# Calculated volume per atom and density of crystals of two elements

For 9 crystals of two elements we calculated the volume per atom and density with revPBE+D3(BJ), running VASP, and the results are summarised below. Note on the columns: the mean atomic mass is taken from the formula, not calculated.

```
crystal             volume per atom (Å³)  mean atomic mass (u)  density (g/cm³)
AlNi (CsCl type)                    11.4                 42.84             6.22
GaP (wurtzite)                      19.9                 50.35             4.21
AlRu (CsCl type)                    12.9                 64.03             8.22
ScF3 (ReO3 type)                    16.9                 25.49             2.50
NaCl (CsCl type)                    20.3                 29.22             2.39
AlNi3 (Cu3Au type)                  10.8                 50.77             7.83
La2O3 (P-62m)                       22.7                 65.16             4.76
ZnS (wurtzite)                      19.2                 48.72             4.21
MnAs (NiAs type)                    14.9                 64.93             7.22
```

The volume per atom generally runs against the density: where one is higher, the other is usually smaller. The tendency does not hold for La2O3 against ScF3: the density is higher for La2O3 (4.76 g/cm³ against 2.50 g/cm³), whereas its volume per atom is larger (22.7 Å³ against 16.9 Å³).

With a mean atomic mass of 65.16 u against 25.49 u for ScF3, La2O3 ends up denser even though each atom occupies more room. Of these crystals, La2O3 has the largest volume per atom, at 22.7 Å³, whilst AlNi3 has the smallest volume per atom, at 10.8 Å³.